Calculated density of states near the Fermi level and substitution energy for point defects in crystals that contain platinum

Calculated data: density of states near the Fermi level and substitution energy of 7 point defects in crystals that contain platinum. Method: r2SCAN. Program: unnamed code.

```
crystal	crystal structure	defect	DOS within 0.4 eV of the Fermi level (states/eV per atom)	substitution energy (eV)
AlPt3	Cu3Au type	Ga-doped, cell of 32 atoms	0.583	1.022
Ni3Pt	Cu3Au type	Au-doped, cell of 32 atoms	1.116	0.694
ThPt2	cubic Laves	Lu-doped, cell of 24 atoms	0.614	-0.559
Cu3Pt	Cu3Au type	Ir-doped, cell of 32 atoms	0.448	1.208
BaPtSi3	I4mm	Rb-doped, cell of 25 atoms	0.315	2.300
AgPt3	Cu3Au type	Pd-doped, cell of 32 atoms	0.808	-0.094
FeNi4Pd2Pt	P4mm	Al-doped, cell of 32 atoms	0.843	-1.481
```

There is a tendency here. Crystals with a higher density of states near the Fermi level usually have a lower substitution energy. Au-doped Ni3Pt goes against this: its density of states near the Fermi level is higher than that of Lu-doped ThPt2 (1.116 states/eV per atom against 0.614 states/eV per atom), yet its substitution energy is higher (0.694 eV against -0.559 eV). Substitution energy ranges from -1.481 eV for Al-doped FeNi4Pd2Pt to 2.300 eV for Rb-doped BaPtSi3. Defect energies are for neutral defects, with atoms exchanged with the pure elements.